# Crystals of space group C2/m: minimum direct gaps

We report here the minimum direct gaps of 15 crystals of space group C2/m, as calculated at the HSE06@PBE level in GPAW. Prior to these calculations, all structures were relaxed with PBEsol. The mean atomic mass is not a calculated quantity but follows directly from the chemical formula.

| crystal | mean atomic mass (u) | minimum direct gap (eV) |
|---|---|---|
| CdPb5Te6 | 160 | 1.253 |
| Sr2TaBiO6 | 66 | 3.677 |
| SiGe4 | 64 | 1.236 |
| CdSbS2Br | 76 | 2.434 |
| Ba2TaBiO6 | 76 | 3.647 |
| Ca2TaBiO6 | 57 | 3.728 |
| CaH2CClO3 | 17 | 5.258 |
| SrTaNO2 | 63 | 2.564 |
| Zr2HfSiO8 | 43 | 4.413 |
| Bi4PClO4 | 97 | 0.873 |
| Al2O3 | 20 | 6.793 |
| KNbO3 | 36 | 5.824 |
| Si2GePbO8 | 39 | 3.115 |
| AlInSe3 | 76 | 0.863 |
| In4GeO8 | 51 | 2.840 |

- Values of the minimum direct gap range from 0.863 eV for AlInSe3 to 6.793 eV for Al2O3.
- The mean atomic mass broadly decreases as the minimum direct gap increases across the table.
- The comparison of CdPb5Te6 with AlInSe3 runs counter to this trend. Although CdPb5Te6 has the larger minimum direct gap of the two (1.253 eV against 0.863 eV), its mean atomic mass is higher (160 u against 76 u).
- A similar minimum direct gap does not imply a similar mean atomic mass: CdPb5Te6 and SiGe4, at 1.253 eV and 1.236 eV, have mean atomic masses of 160 u and 64 u respectively.
- Crystals that contain oxygen, of which there are 11, show a mean minimum direct gap of 3.885 eV, against 1.446 eV for the rest of the table.
- In the series Ca2TaBiO6 3.728 eV, Sr2TaBiO6 3.677 eV, Ba2TaBiO6 3.647 eV, in which a single element is replaced by the next one down its group, the minimum direct gap decreases at each step.